**The surface energy and work function of films that contain magnesium from calculation**

I ran PBE calculations in VASP for 9 films that contain magnesium, and the table gives their surface energy and work function.

| crystal | crystal structure | film | surface energy (J/m²) | work function (eV) |
|---|---|---|---|---|
| MgZrN2(10-10) | R-3m | 5.6 Å | 2.82 | 3.901 |
| MgNiO2(11-20) | R-3m | 6.0 Å | 1.82 | 4.152 |
| MgCu2O3(100) | Pmmn | 6.1 Å | 0.79 | 4.635 |
| Li2LuMg(110) | Heusler | 10.0 Å | 0.70 | 3.218 |
| LaMgHg2(110) | Heusler | 10.5 Å | 0.70 | 3.529 |
| Mg5Au(10-10) | R32 | 6.2 Å | 0.70 | 3.489 |
| Mg3ZnIn2(010) | P-62m | 9.9 Å | 0.55 | 3.637 |
| Li2Mg(100) | Cmcm | 4.9 Å | 0.48 | 2.756 |
| Ca6MgAu(100) | C2/m | 11.8 Å | 0.40 | 2.771 |

The work function and the surface energy tend to move together in this set: crystals with a larger work function usually have a higher surface energy. MgCu2O3(100) does not follow this: its work function is larger than that of MgZrN2(10-10) (4.635 eV against 3.901 eV), yet its surface energy is lower (0.79 J/m² against 2.82 J/m²). Of the crystals in the table, MgZrN2(10-10) has the highest surface energy, at 2.82 J/m², and Ca6MgAu(100) has the lowest surface energy, at 0.40 J/m².